In the following table, 11 crystals of three elements are compared by their elastic constant C33, elastic constant C44, elastic constant C13 and minimum optical phonon frequency, as calculated with PBE+D3(BJ) in Quantum ESPRESSO.

```
crystal          C33 (GPa)  C44 (GPa)  C13 (GPa)  min. optical phonon at Γ (cm⁻¹)
Be3CS (P3m1)          66.2       2.01      −13.2                            130.2
LaTeCl (P6_3mc)       65.3      21.06       34.6                             44.3
GaInS2 (P-3m1)        40.4      10.07       11.8                             21.6
Al4SeS3 (P3m1)        38.7       8.92        9.9                             25.9
In4SeS3 (P3m1)        37.4       9.45       12.9                             19.7
Al2SeS (R3m)          36.3       9.07        9.5                             73.7
In2SeS (R3m)          35.2      10.72       14.4                             41.6
SnSeS (P3m1)          32.1      11.24       16.1                            142.8
CdGeBr6 (R3)          19.8       4.69        4.6                             41.5
MgB2F8 (P-3m1)        19.4      18.48       12.9                             27.0
CdHgI4 (P-4m2)        15.6       7.22       10.9                             15.1
```

- Values of the elastic constant C44 extend from 21.06 GPa in the case of LaTeCl to 2.01 GPa in the case of Be3CS.
- Crystals with a higher elastic constant C13 generally have a higher elastic constant C44 as well.
- Compared with Al2SeS, CdHgI4 has a higher elastic constant C13 (10.9 GPa versus 9.5 GPa) but a lower elastic constant C44 (7.22 GPa versus 9.07 GPa), contrary to the general pattern.